## Table of formation energy and band gap: crystals of space group Cm

The table gives formation energy and band gap for 17 crystals of space group Cm, calculated with LDA in CP2K. The mean atomic mass column follows directly from each formula.

```
crystal,formation energy (eV/atom),mean atomic mass (u),band gap (eV)
Al3GaS6,-1.121,34,1.59
ZnHgSe2,-0.418,106,0.00
MnZnTe2,-0.171,94,0.85
In3TlBi2Sb2,0.009,151,0.00
Ga2SeS,-0.665,63,1.07
Sc2GaBiO6,-2.709,46,1.90
Zn3Cd3SeS5,-0.742,64,1.12
GaSb11,0.034,117,0.00
Al2GaIn2N5,-0.911,42,1.33
BiSb3Te5Se,-0.089,129,0.00
Ge2SnTe3,-0.116,108,0.25
GaInN2,-0.452,53,0.54
AlB5P2N4,-0.709,17,0.17
Si7Ge3Sn2,0.102,54,0.00
GaGe11,0.216,72,0.00
Ga3BAs3N,-0.130,57,0.00
Mo3Se2S4,-0.961,64,0.75
```

Crystals with a larger band gap mostly have a lower formation energy. The tendency fails for MnZnTe2 and AlB5P2N4: band gap 0.85 eV against 0.17 eV, formation energy -0.171 eV/atom against -0.709 eV/atom. The crystal with the larger band gap, MnZnTe2, has the higher formation energy.